The densities of states near the Fermi level in this table belong to 10 crystals of three elements and result from calculations with optB88-vdW in SIESTA 5.4.2. The structures come from an earlier relaxation with PBE, not with the method used here. Note the difference in origin: the calculations give the other values, while the formula gives the mean atomic mass.

| crystal | DOS within 0.2 eV of the Fermi level (states/eV per atom) | mean atomic mass (u) |
|---|---|---|
| ScNbB4 (Pmmm) | 0.12 | 30.2 |
| NiPtSi2 (Pmc2_1) | 0.25 | 77.5 |
| Ni2SiGe (Pmn2_1) | 0.28 | 54.5 |
| Hf2TiC3 (P-3m1) | 0.14 | 73.5 |
| LiZrTa (P6_3/mmc) | 1.47 | 93.0 |
| NiPdGe2 (Pmn2_1) | 0.34 | 77.6 |
| ScVB4 (Pmmm) | 0.20 | 23.2 |
| ZrNbZn2 (Amm2) | 1.15 | 78.7 |
| HgPd3C (Pm-3m) | 0.70 | 106.4 |
| ZrSiGe (Fdd2) | 0.35 | 64.0 |

Sort the table by density of states near the Fermi level, and the mean atomic mass mostly increases along with it. Ni2SiGe does not fit this tendency: its density of states near the Fermi level is higher than that of Hf2TiC3 (0.28 states/eV per atom against 0.14 states/eV per atom), yet its mean atomic mass is lower, 54.5 u against 73.5 u. Of all entries, LiZrTa shows the highest density of states near the Fermi level (1.47 states/eV per atom) and ScNbB4 the lowest (0.12 states/eV per atom). The 3 crystals that contain zirconium have a mean density of states near the Fermi level of 0.99 states/eV per atom. The others average 0.29 states/eV per atom.